This page collects the maximum shift of a host atom and outward shift of the neighbours of 6 point defects in crystals that contain nitrogen, as calculated with LDA in the unnamed plane-wave code.

| crystal | crystal structure | defect | max. shift of a host atom (Å) | mean outward shift of neighbours (Å) |
|---|---|---|---|---|
| Ga6As3P2N | Cm | Ga vacancy (site 2 of 6), cell of 35 atoms | 0.4 | 0.367 |
| Hf3Ti3N4O6 | Amm2 | Hf-on-Ti antisite (next to 2 N and 4 O), cell of 48 atoms | 0.1 | 0.077 |
| Sc3AlN4 | Cmmm | N vacancy (next to 1 Al and 5 Sc), cell of 31 atoms | 0.1 | 0.063 |
| Ti2InN | P6_3/mmc | N vacancy, cell of 31 atoms | 0.0 | 0.042 |
| WMoN2 | P3m1 | Mo-on-W antisite, cell of 36 atoms | 0.0 | 0.011 |
| Ta2NbN3 | R32 | N vacancy, cell of 23 atoms | 0.0 | 0.011 |

Broadly speaking, crystals whose maximum shift of a host atom is larger mostly have a larger outward shift of the neighbours too.